We calculated the outward shift of the neighbours, gap between filled and empty levels, maximum shift of a host atom and defect formation energy of 8 oxygen vacancies. The method was PBEsol. The program was Quantum ESPRESSO 7.5. The results are collected in the table below.

| crystal | crystal structure | defect | mean outward shift of neighbours (Å) | gap between filled and empty levels (eV) | max. shift of a host atom (Å) | defect formation energy (eV) |
|---|---|---|---|---|---|---|
| ZnO | Imm2 | O vacancy, −4.5% biaxial strain in the (110) plane, cell of 31 atoms | -0.249 | 1.923 | 0.31 | 3.342 |
| MgCO3 | R-3c | O vacancy, cell of 39 atoms | -0.173 | 3.296 | 0.17 | 5.245 |
| GaCuO2 | P6_3/mmc | O vacancy, cell of 31 atoms | -0.132 | 1.312 | 0.37 | 4.628 |
| LiO | P-62m | O vacancy (site 1 of 2), cell of 35 atoms | -0.053 | 2.287 | 0.40 | -2.298 |
| HfWO4 | P2_1 | O vacancy (site 4 of 4), cell of 23 atoms | -0.049 | 0.046 | 0.07 | 5.628 |
| Y2HfSiO7 | Cm | O vacancy (site 1 of 5), cell of 32 atoms | -0.024 | 1.621 | 0.07 | 6.721 |
| ZrTi3O8 | C222 | O vacancy (site 1 of 3), cell of 35 atoms | 0.045 | 0.000 | 0.17 | 5.372 |
| Li2O | antifluorite | O vacancy, cell of 47 atoms | 0.079 | 2.182 | 0.08 | 1.089 |

- A pattern appears when we sort by defect formation energy. As the defect formation energy becomes higher, the maximum shift of a host atom mostly becomes smaller. Some crystals may break the pattern.
- Take the O vacancy in GaCuO2 and the O vacancy in Li2O as a counterexample. Their defect formation energy values are 4.628 eV and 1.089 eV. Their maximum shift of a host atom values are 0.37 Å and 0.08 Å. So the O vacancy in GaCuO2 has the higher defect formation energy, but its maximum shift of a host atom is larger.
- The defect formation energy is highest for the O vacancy in Y2HfSiO7. Its value is 6.721 eV. The defect formation energy is lowest for the O vacancy in LiO. Its value is -2.298 eV.

The defects are neutral. Their energies refer to exchanging atoms with the pure elements.